## Crystals of space group Cm that contain antimony and their formation energy and mean nearest-neighbour distance

I ran 14 crystals of space group Cm that contain antimony through UPET at the PET-OMat-S level. The table gives their formation energy and mean nearest-neighbour distance. The mean atomic mass only depends on the formula. It isn't one of the calculated values.

```
crystal         formation energy (eV/atom)  mean atomic mass (u)  mean nearest-neighbour distance (Å)
Al2GaSbP2                           -0.375                 51.23                                 2.43
Al8Sb3As5                           -0.326                 59.73                                 2.52
Al5GaSb2As4                         -0.339                 62.32                                 2.51
Ga4Sb4As3P5                          0.008                 71.60                                 2.49
Al2GaInSb4                          -0.126                 90.69                                 2.71
Ga5In2Sb5As2                        -0.152                 95.49                                 2.63
AlGa4InSb6                          -0.129                 95.94                                 2.70
AlGaInSb3                           -0.120                 96.13                                 2.72
AlGa6In5Sb9As3                      -0.156                 97.50                                 2.65
Ga4InSb5                            -0.128                100.25                                 2.71
Ga2In2Sb3As                         -0.151                101.16                                 2.64
Ge2Sb2Te5                           -0.081                114.09                                 2.85
Pd3Sn2Sb2                           -0.414                114.31                                 2.74
Au3Sn2Sb2                           -0.070                153.12                                 2.86
```

The largest mean nearest-neighbour distance in the table belongs to Au3Sn2Sb2 (2.86 Å). The smallest belongs to Al2GaSbP2 (2.43 Å). Crystals with a higher mean atomic mass mostly have a larger mean nearest-neighbour distance as well. It's a tendency, not a rule. The trend breaks for Ga2In2Sb3As and Al2GaInSb4. Their mean atomic masses are 101.16 u and 90.69 u, their mean nearest-neighbour distances 2.64 Å and 2.71 Å. So Ga2In2Sb3As has the higher mean atomic mass but a smaller mean nearest-neighbour distance.